## Table: volume per atom, minimum optical phonon frequency, density and maximum zone-centre phonon frequency without LO shift of crystals of space group Cmmm that contain silicon

This table gives calculated values of the volume per atom, minimum optical phonon frequency, density and maximum zone-centre phonon frequency without LO shift for 9 crystals of space group Cmmm that contain silicon. All calculations were carried out with PET-OMat-S in UPET.

```
crystal,volume per atom (Å³),min. optical phonon at Γ (cm⁻¹),density (g/cm³),"max. phonon at Γ, no LO shift (cm⁻¹)"
ZrHf7Si8,17.847,-46,9.1,342.2
YRh2ReSi2,16.452,69,9.0,436.9
YRhRu2Si2,16.193,71,7.7,433.2
HfVSi2,15.447,-38,7.7,373.4
BaTaInSi2,23.547,-39,6.9,380.6
ZrNi7Si8,12.174,-106,6.2,384.6
NbMoSi4,14.182,178,5.9,377.8
Ni3PtSi8,14.120,54,5.8,392.8
RuMo3Si8,15.304,51,5.5,423.9
```

ZrHf7Si8 has the highest density in the table, at 9.1 g/cm³, whereas the lowest density belongs to RuMo3Si8, at 5.5 g/cm³. If the crystals are compared in pairs, the one with the larger volume per atom usually also has the higher density. The trend does not hold everywhere. Compare RuMo3Si8 and ZrNi7Si8, with a volume per atom of 15.304 Å³ and 12.174 Å³ respectively. Although RuMo3Si8 has the larger volume per atom, its density of 5.5 g/cm³ is lower than the 6.2 g/cm³ found for ZrNi7Si8. Comparing BaTaInSi2 with YRh2ReSi2 gives another counter-example: the volume per atom of BaTaInSi2 is 23.547 Å³ and that of YRh2ReSi2 is 16.452 Å³, so BaTaInSi2 has the larger volume per atom, but its density is lower, at 6.9 g/cm³ against 9.0 g/cm³. Density equals mean atomic mass over volume per atom. If the mass is given in u and the volume in Å³, the factor 1.6605 converts the result to g/cm³. The volume per atom hardly distinguishes HfVSi2 from RuMo3Si8, with 15.447 Å³ against 15.304 Å³. The density, by contrast, is 7.7 g/cm³ for HfVSi2 and 5.5 g/cm³ for RuMo3Si8.

The phonon table lists imaginary frequencies as negative numbers. If you find one, the structure as it stands is not stable.